The table lists the band gap, volume per atom, transverse speed of sound and longitudinal speed of sound of 9 crystals of four elements, calculated with r2SCAN in the unnamed code.

| crystal | structure | band gap (eV) | volume per atom (Å³) | transverse speed of sound (km/s) | longitudinal speed of sound (km/s) |
|---|---|---|---|---|---|
| BaCaLi2Bi2 | P-3m1 | 0.6 | 29.5 | 2.13 | 3.4 |
| GaInAsP | Pm | 0.8 | 24.1 | 2.81 | 5.0 |
| ZrTiNi2Ge2 | P-4m2 | 0.8 | 15.8 | 3.58 | 6.2 |
| VMoSi2Ge2 | Aem2 | 0.0 | 13.9 | 4.60 | 7.3 |
| MnAlNiRh | Pmmm | 0.0 | 12.9 | 3.32 | 6.1 |
| YSc2InN4 | I4/mmm | 1.0 | 12.6 | 4.67 | 7.9 |
| SiGeSn2O8 | P2/m | 2.3 | 10.3 | 4.51 | 8.1 |
| Mg4ZnCdO6 | Pm | 3.2 | 10.0 | 4.33 | 7.6 |
| LuYB4C4 | P4/m | 0.0 | 10.0 | 4.69 | 7.8 |

- As a rule, though with exceptions, the crystals with a higher transverse speed of sound also have a higher longitudinal speed of sound.
- The tendency does not hold for LuYB4C4 and SiGeSn2O8. Although LuYB4C4 has the higher transverse speed of sound, 4.69 km/s compared with 4.51 km/s, its longitudinal speed of sound of 7.8 km/s is lower than the 8.1 km/s of SiGeSn2O8.
- The transverse speed of sound ranges from 2.13 km/s for BaCaLi2Bi2 to 4.69 km/s for LuYB4C4.